**Oxygen vacancies: outward shift of the neighbours, maximum shift of a host atom and gap between filled and empty levels**

Each row gives outward shift of the neighbours, maximum shift of a host atom and gap between filled and empty levels for one of 8 oxygen vacancies. The numbers were calculated with PBE, using VASP.

| crystal | crystal structure | defect | mean outward shift of neighbours (Å) | max. shift of a host atom (Å) | gap between filled and empty levels (eV) |
|---|---|---|---|---|---|
| MgZnO2 | P3m1 | O vacancy (site 6 of 6), cell of 35 atoms | -0.1 | 0.2 | 1.34 |
| SiO2 | C2 | O vacancy (site 2 of 8), cell of 23 atoms | -0.2 | 0.4 | 4.87 |
| La5YO9 | P3m1 | O vacancy (site 2 of 9), cell of 44 atoms | 0.1 | 0.1 | 0.49 |
| Mg5ZnO6 | C2/m | O vacancy (next to 5 Mg and 1 Zn), cell of 35 atoms | 0.0 | 0.5 | 2.67 |
| Sc2Si2O7 | C2/m | O vacancy (site 3 of 3), cell of 32 atoms | -0.2 | 0.2 | 2.40 |
| BaSnO3 | cubic perovskite | O vacancy, cell of 39 atoms | 0.0 | 0.1 | 0.18 |
| AlGa2InO6 | Cm | O vacancy (next to 2 Al), cell of 29 atoms | 0.1 | 0.6 | 2.07 |
| PbTiO3 | P4mm | O vacancy (2-fold site), +0.5% biaxial strain in the (001) plane, cell of 29 atoms | 0.1 | 0.2 | 0.62 |

In this table, gap between filled and empty levels and maximum shift of a host atom tend to rise together. The O vacancy in SiO2 and the O vacancy in AlGa2InO6 go against this tendency. The O vacancy in SiO2 has the larger gap between filled and empty levels (4.87 eV against 2.07 eV), but its maximum shift of a host atom is smaller (0.4 Å against 0.6 Å).